The mean nearest-neighbour distance and surface energy of films with (11-20) faces

In this section we look at 17 films with (11-20) faces, whose mean nearest-neighbour distance and surface energy were calculated with PET-MAD-S 1.6 in UPET and are given in the table below.

| crystal | crystal structure | film | mean nearest-neighbour distance (Å) | surface energy (J/m²) |
|---|---|---|---|---|
| ZnCdAsI(11-20) | R3m | 4.4 Å | 2.4623 | 0.2 |
| LiInTe2(11-20) | P3m1 | 6.8 Å | 2.7079 | 0.3 |
| NbSbF(11-20) | R3m | 7.6 Å | 2.3534 | 0.4 |
| MgZn2CdS4(11-20) | P3m1 | 9.8 Å | 2.3375 | 0.5 |
| Al2BiAs(11-20) | R3m | 8.5 Å | 2.5245 | 0.5 |
| Ge2Sn3C(11-20) | P3m1 | 6.1 Å | 2.3697 | 0.5 |
| InAg(11-20) | WC type | 6.3 Å | 2.8120 | 0.6 |
| Al3Ga2Sb5(11-20) | R3m | 6.5 Å | 2.6466 | 0.6 |
| CaIn2(11-20) | P6_3/mmc | 4.9 Å | 3.0164 | 0.8 |
| Al2AsP(11-20) | P3m1 | 5.9 Å | 2.3545 | 0.9 |
| MgAl7(11-20) | R-3m | 7.2 Å | 2.7722 | 1.0 |
| Si2Ge2SnC(11-20) | P3m1 | 3.8 Å | 2.1162 | 1.0 |
| Al3CuAg(11-20) | P3m1 | 6.4 Å | 2.5369 | 1.0 |
| GaAgO2(11-20) | R-3m | 7.5 Å | 1.9490 | 1.1 |
| GaInN2(11-20) | P3m1 | 6.7 Å | 1.9396 | 1.4 |
| Hf2AsP(11-20) | P6_3/mmc | 3.7 Å | 2.5595 | 1.6 |
| Re(11-20) | hcp | 4.1 Å | 2.4799 | 3.5 |

The mean nearest-neighbour distance does not appear to follow the surface energy in any clear way across this table. In the table, Re(11-20) has the highest surface energy and ZnCdAsI(11-20) the lowest, with values of 3.5 J/m² and 0.2 J/m² respectively.